The table lists the shear modulus and formation energy of 13 crystals of space group R-3m, as calculated with SevenNet-0 in SevenNet.

\begin{tabular}{lrr}
\hline
crystal & shear modulus (GPa) & formation energy (eV/atom) \\
\hline
Au2ClO3 & 10.00 & 0.0172 \\
Al3GaH12 & 20.45 & -0.0035 \\
Fe2Co3Ni3 & 42.22 & -0.0096 \\
Ba4TlCdSn2 & 5.28 & -0.5746 \\
ScZrC2 & 119.09 & -0.6376 \\
Zr3Ge3N8 & 76.42 & -0.6403 \\
Ba2IN & 14.41 & -1.1541 \\
Sr2Ir3O8 & 29.19 & -1.4593 \\
LaY4P5 & 41.46 & -1.6244 \\
Zr5Hf2N7 & 98.69 & -1.7324 \\
BaPbI2F2 & 7.10 & -1.9694 \\
Ca3Ta4SnO14 & 85.62 & -2.8773 \\
NaYF4 & 28.47 & -3.6226 \\
\hline
\end{tabular}

Au2ClO3 has the highest formation energy of the table, 0.0172 eV/atom, and NaYF4 the lowest, -3.6226 eV/atom. Sorting by the formation energy does not bring the shear modulus into any recognisable order.